Numerical experiment: lattice parameter a and basal-plane product of resistivity and mean free path of crystals of space group I4/mmm

The following table gives the lattice parameter a and basal-plane product of resistivity and mean free path of 6 crystals of space group I4/mmm. The values are results of LDA calculations carried out in VASP. Mean atomic masses were obtained from the formulae rather than computed.

| crystal | a (Å) | basal-plane product of resistivity and mean free path (×10⁻¹⁶ Ω m²) | mean atomic mass (u) |
|---|---|---|---|
| TaW2 | 3.166 | 8.888 | 182.9 |
| NbW2 | 3.170 | 8.498 | 153.5 |
| In | 3.340 | 7.142 | 114.8 |
| WSi2 | 3.193 | 53.508 | 80.0 |
| HfH2 | 3.443 | 18.791 | 60.2 |
| MoSi2 | 3.180 | 58.770 | 50.7 |

Sorting the table by basal-plane product of resistivity and mean free path shows the mean atomic mass decreasing for the most part. TaW2 and In do not fit the pattern. With 8.888 ×10⁻¹⁶ Ω m², TaW2 has a larger basal-plane product of resistivity and mean free path than In with 7.142 ×10⁻¹⁶ Ω m², yet the mean atomic mass of TaW2 (182.9 u) is higher than that of In (114.8 u). No crystal in the table exceeds MoSi2 in basal-plane product of resistivity and mean free path (58.770 ×10⁻¹⁶ Ω m²), and none falls below In (7.142 ×10⁻¹⁶ Ω m²).